### Table of mean nearest-neighbour distance and density for crystals of space group Pmm2 that contain nitrogen

The mean nearest-neighbour distance and density given below were computed for 7 crystals of space group Pmm2 that contain nitrogen at the LDA level, with the unnamed plane-wave code used for all runs. As LDA typically underestimates volumes slightly, the calculated densities are expected to be slightly too high.

| crystal | mean nearest-neighbour distance (Å) | density (g/cm³) |
|---|---|---|
| B4SbN3 | 1.47 | 3.3 |
| B4PN3 | 1.50 | 2.3 |
| Mn2CrGaN | 2.00 | 8.0 |
| AlGa3SbN3 | 2.01 | 5.5 |
| W3Mo5N8 | 2.13 | 12.2 |
| NbWCN | 2.17 | 12.2 |
| Ru2SN | 2.19 | 8.8 |

On the whole, density increases along with mean nearest-neighbour distance: where the mean nearest-neighbour distance is larger, the density is usually higher too. An exception is found for Ru2SN and W3Mo5N8: Ru2SN has the larger mean nearest-neighbour distance of the two (2.19 Å against 2.13 Å), yet its density is lower (8.8 g/cm³ against 12.2 g/cm³). Of all entries, Ru2SN has the largest mean nearest-neighbour distance, at 2.19 Å, while B4SbN3 has the smallest mean nearest-neighbour distance, at 1.47 Å.